# Table: volume per atom and density of crystals of space group Pm-3m that contain iridium

For 11 crystals of space group Pm-3m that contain iridium, the volume per atom and density were calculated with PBE using VASP. The results are tabulated below.

```
crystal  volume per atom (Å³)  density (g/cm³)
Sr4Ir                    43.1              4.2
Ca3IrSi                  31.1              3.6
Hf3ZnIr                  21.9             12.0
Ga3Ir2                   20.6              9.5
Ga3IrRu                  20.6              8.1
MgIr3As                  19.1             11.7
ScNi3Ir                  18.2              7.5
AlIr3Ge                  18.2             12.3
IrRu3Si                  15.9             10.9
PdIr3B                   13.9             16.6
ZnIr3C4                  10.6             13.6
```

At the top of the range for volume per atom stood Sr4Ir with 43.1 Å³, and at the bottom stood ZnIr3C4 with 10.6 Å³. Crystals with a larger volume per atom mostly had a lower density. Hf3ZnIr and ScNi3Ir were one exception. Although Hf3ZnIr had the larger volume per atom (21.9 Å³, against 18.2 Å³ for ScNi3Ir), its density of 12.0 g/cm³ was higher than the 7.5 g/cm³ of ScNi3Ir. Density is mean atomic mass divided by volume per atom. For Hf3ZnIr the volume per atom was larger than for ScNi3Ir, but the mean atomic mass was also larger, 159 u against 83 u. The heavier atoms made Hf3ZnIr the denser crystal.